**Effective hole mass and minimum direct gap of crystals of space group P4/mmm**

The table lists the effective hole mass and minimum direct gap of 10 crystals of space group P4/mmm. All values were calculated with LDA in GPAW.

| crystal | hole mass (mₑ) | minimum direct gap (eV) |
|---|---|---|
| Rb2LiBiCl6 | 0.2 | 1.296 |
| Ca2ScTaO6 | 0.7 | 1.892 |
| HfTiPb2O6 | 0.4 | 1.569 |
| ZrTiPb2O6 | 0.4 | 1.575 |
| K2LiBiCl6 | 0.2 | 1.309 |
| CsPbBr2F | 0.2 | 1.398 |
| Na3HI2 | 1.3 | 3.658 |
| ZrHf2Ge3O9 | 1.6 | 1.673 |
| Ca2ZrPbO6 | 0.8 | 2.740 |
| Ca2TiSnO6 | 1.1 | 3.189 |

Of all entries, Na3HI2 has the largest minimum direct gap (3.658 eV) and Rb2LiBiCl6 the smallest minimum direct gap (1.296 eV). On the whole, the minimum direct gap and the effective hole mass rise together, though not in every case. Ca2ZrPbO6 and ZrHf2Ge3O9 go against this. Ca2ZrPbO6 has the larger minimum direct gap (2.740 eV against 1.673 eV), yet its effective hole mass is smaller (0.8 mₑ against 1.6 mₑ). Averaged over the 3 crystals that contain calcium, the minimum direct gap is 2.607 eV. For the others it is 1.783 eV.